# Calculated change in volume per atom, density of states near the Fermi level and substitution energy of arsenic-doped crystals

Take 12 arsenic-doped crystals. Their change in volume per atom, density of states near the Fermi level and substitution energy, as listed below, were obtained from HSE06 calculations in the unnamed plane-wave code.

| crystal | crystal structure | defect | change in volume (%) | DOS within 0.4 eV of the Fermi level (states/eV per atom) | substitution energy (eV) |
|---|---|---|---|---|---|
| NbN | WC type | As-doped, cell of 36 atoms | 0.3 | 0.1 | 5.71 |
| FeSi | CsCl type | As-doped, cell of 32 atoms | 1.7 | 0.1 | 2.72 |
| Y4TaN5 | I4 | As-doped, cell of 40 atoms | 3.5 | 0.2 | 3.08 |
| AlCo2Si2 | P-3m1 | As-doped, cell of 45 atoms | 0.5 | 0.2 | 0.83 |
| Al5Mo | R-3c | As-doped, cell of 48 atoms | 0.3 | 0.2 | 1.15 |
| Pt2Si3 | P6_3/mmc | As-doped, cell of 40 atoms | 0.6 | 0.2 | 0.57 |
| Hf2Ni2Si3 | Cmcm | As-doped, cell of 28 atoms | 0.6 | 0.3 | 0.74 |
| YSi2 | I4_1/amd | As-doped, cell of 30 atoms | 1.2 | 0.3 | -0.04 |
| Nb5Si3 | P6_3/mcm | As-doped, cell of 32 atoms | 0.2 | 0.4 | -0.14 |
| Hf3Si2 | P4/mbm | As-doped, cell of 30 atoms | 0.1 | 0.5 | -0.48 |
| Ir | fcc | As-doped, cell of 36 atoms | 0.3 | 0.7 | 1.08 |
| Pd | fcc | As-doped, cell of 27 atoms | -0.1 | 1.2 | -1.87 |

The substitution energy and the density of states near the Fermi level tend to go opposite ways. A higher substitution energy usually comes with a lower density of states near the Fermi level. There can be exceptions. Compare As-doped Ir with As-doped YSi2. The substitution energy is 1.08 eV for As-doped Ir and -0.04 eV for As-doped YSi2. The density of states near the Fermi level is 0.7 states/eV per atom for As-doped Ir and 0.3 states/eV per atom for As-doped YSi2. So here the trend breaks, since the density of states near the Fermi level of As-doped Ir is higher. The defects here are neutral. Their energies are for atoms exchanged with the pure elements.